For 18 crystals that contain bismuth we calculated the densities of states near the Fermi level with AM05, using Quantum ESPRESSO 7.5, and collected the results in the table below. All crystal structures were first relaxed with PBE, and the calculations were then done on those structures. The mean atomic mass is included for reference. It follows from the formula and involves no calculation of the crystal.

\begin{tabular}{lrrr}
\hline
crystal & structure & DOS within 0.2 eV of the Fermi level (states/eV per atom) & mean atomic mass (u) \\
\hline
CoRhBiAs & P3m1 & 0.726 & 111 \\
Ba2NbBiO6 & P4/mmm & 0.113 & 67 \\
Mn3GaFe3Bi & P-6m2 & 0.931 & 76 \\
BaCaBi2Sb2 & Cm & 0.496 & 140 \\
BaLaBi2Sb2 & Cm & 0.633 & 156 \\
AlNi3Bi & P-6m2 & 0.633 & 82 \\
Pt2Bi & P4/nmm & 0.513 & 200 \\
Ni3SnBi & P-6m2 & 0.617 & 101 \\
BaSrCrBiSe6 & F-43m & 0.881 & 96 \\
NiRhBiAs & P3m1 & 0.684 & 111 \\
BiFeO3 & R3c & 0.559 & 63 \\
InNi3Bi & P-6m2 & 0.675 & 100 \\
RuBiO3 & R3c & 0.695 & 72 \\
AlInBi2 & R-3m & 0.613 & 140 \\
Ni3AgBi & P-6m2 & 0.770 & 99 \\
Ni2Bi3 & P-3m1 & 0.647 & 149 \\
GaNi3Bi & P-6m2 & 0.642 & 91 \\
NbPb2BiO6 & P4/mmm & 0.189 & 81 \\
\hline
\end{tabular}

Of the crystals listed, Mn3GaFe3Bi has the highest density of states near the Fermi level (0.931 states/eV per atom) and Ba2NbBiO6 the lowest (0.113 states/eV per atom). Within this set, there is no clear link between mean atomic mass and density of states near the Fermi level.

Some of the crystals listed exist only on paper. Calculations like these do not show which of them can be made.